The table below lists minimum direct gap and electron affinity for 11 films that contain oxygen. These are calculated values, obtained with PBE+D3 using VASP 6.6.1. The atomic positions and cell shapes were taken from a prior PBEsol relaxation.

```
crystal,crystal structure,film,minimum direct gap (eV),electron affinity (eV)
InCu3O2(0001),R-3m,13.0 Å,0.296,3.982
Cu2O(111),Pn-3m,12.2 Å,0.501,4.241
RbTlO(100),P4/nmm,12.7 Å,1.087,2.886
GeSnO4(100),Cmmm,6.5 Å,1.195,6.951
CaSb2O6(11-20),P-31m,10.5 Å,1.852,5.323
Li2CdSiO4(100),C2/m,9.6 Å,2.101,0.970
GeO2(100),rutile,11.1 Å,2.101,6.237
Ga2O3(100),C2/m,11.9 Å,2.252,4.777
SiGeO4(110),I4_1md,6.5 Å,2.954,5.545
CdSO4(100),Pmn2_1,13.0 Å,3.419,4.590
GaPO4(110),C222_1,9.9 Å,3.995,4.136
```

The largest minimum direct gap in the table belongs to GaPO4(110) (3.995 eV), and the smallest to InCu3O2(0001) (0.296 eV). I could not see any consistent connection between the minimum direct gaps and the electron affinities in this set.